### Worked example: densities of states at the Fermi level of crystals that contain platinum

The following table contains calculated values of densities of states at the Fermi level for 8 crystals that contain platinum. The calculations were carried out in VASP with r2SCAN. For the relaxation of the crystal structures, which was done before these calculations, LDA had been used. No calculation is needed for the mean atomic mass, since it follows from the formula of each crystal.

```
crystal	structure	mean atomic mass (u)	DOS at the Fermi level (states/eV per atom)
ZnPtGe2	P-3m1	101.4	0.392
ZnPtSi2	P-3m1	79.2	0.403
CoNiCuPt	Pmmm	94.1	0.596
ZnPtSn2	P-3m1	124.5	0.340
ZnPtSb2	P-3m1	126.0	0.379
NiPt	WC type	126.9	1.164
Mn3Pt	P6_3/mmc	90.0	0.435
PtMo3	Pm-3n	120.7	0.827
```

The mean atomic mass does not follow the density of states at the Fermi level in any clear way for the crystals listed here. A single element is replaced by the next one down its group in the series ZnPtSi2 0.403 states/eV per atom, ZnPtGe2 0.392 states/eV per atom, ZnPtSn2 0.340 states/eV per atom. At each step, the density of states at the Fermi level falls. For the 4 crystals that contain zinc, the density of states at the Fermi level averages 0.379 states/eV per atom. The remaining crystals average 0.755 states/eV per atom.